Crystals of space group Immm that contain nitrogen: lattice parameter a and lattice parameter b

The following values of lattice parameter a and lattice parameter b were obtained by calculation for 9 crystals of space group Immm that contain nitrogen. All calculations used optB88-vdW as implemented in CP2K 2026.2.

| crystal | a (Å) | b (Å) |
|---|---|---|
| Lu2YN3 | 3.392 | 4.801 |
| Y2AlN3 | 3.267 | 4.846 |
| AlIn2N3 | 3.172 | 4.596 |
| YGa2N3 | 3.165 | 4.718 |
| TaNb2N3 | 3.116 | 4.412 |
| Sc2AlN3 | 3.076 | 4.454 |
| HfTi4N5 | 3.056 | 4.319 |
| YAl2N3 | 3.042 | 4.622 |
| AlGa2N3 | 2.983 | 4.224 |

Among these crystals the lattice parameter b is largest for Y2AlN3 (4.846 Å) and smallest for AlGa2N3 (4.224 Å). In general, the lattice parameter a is larger where the lattice parameter b is larger. YAl2N3 and TaNb2N3 do not follow the tendency. The lattice parameter b is 4.622 Å for YAl2N3 and 4.412 Å for TaNb2N3, so larger for YAl2N3, while the lattice parameter a of YAl2N3 (3.042 Å) is smaller than that of TaNb2N3 (3.116 Å). The mean lattice parameter b is 4.747 Å among the 4 crystals that contain yttrium and 4.401 Å among the remainder.